### Calculated mean nearest-neighbour distance and surface energy for films with (11-20) faces

Let's look at 12 films with (11-20) faces. We use UPET with PET-OMat-S to calculate their mean nearest-neighbour distance and surface energy, and the table sums them up.

| crystal | crystal structure | film | mean nearest-neighbour distance (Å) | surface energy (J/m²) |
|---|---|---|---|---|
| GaInBP3(11-20) | P3m1 | 7.5 Å | 2.18 | 0.3 |
| Al2PN(11-20) | R-3m | 6.3 Å | 2.02 | 0.3 |
| Pb5TeSeS3(11-20) | R3m | 6.4 Å | 2.75 | 0.4 |
| VMnBi2(11-20) | P-3m1 | 4.2 Å | 2.81 | 0.5 |
| GaBN2(11-20) | P3m1 | 7.2 Å | 1.61 | 0.5 |
| Ga2PN(11-20) | P3m1 | 5.3 Å | 2.02 | 0.6 |
| In3P2N(11-20) | P3m1 | 5.9 Å | 2.35 | 0.6 |
| GeSnC2(11-20) | R3m | 3.4 Å | 1.75 | 0.7 |
| CoNiSi4(11-20) | R-3m | 5.7 Å | 2.31 | 1.5 |
| PdIr(11-20) | R-3m | 5.4 Å | 2.57 | 2.0 |
| ZrTiN2(11-20) | P-6m2 | 7.7 Å | 2.08 | 2.1 |
| NiCu(11-20) | WC type | 8.6 Å | 2.42 | 2.1 |

Mean nearest-neighbour distance goes up and down with no clear relation to surface energy in these crystals. VMnBi2(11-20) has the largest mean nearest-neighbour distance in the table, 2.81 Å, and GaBN2(11-20) has the smallest, 1.61 Å.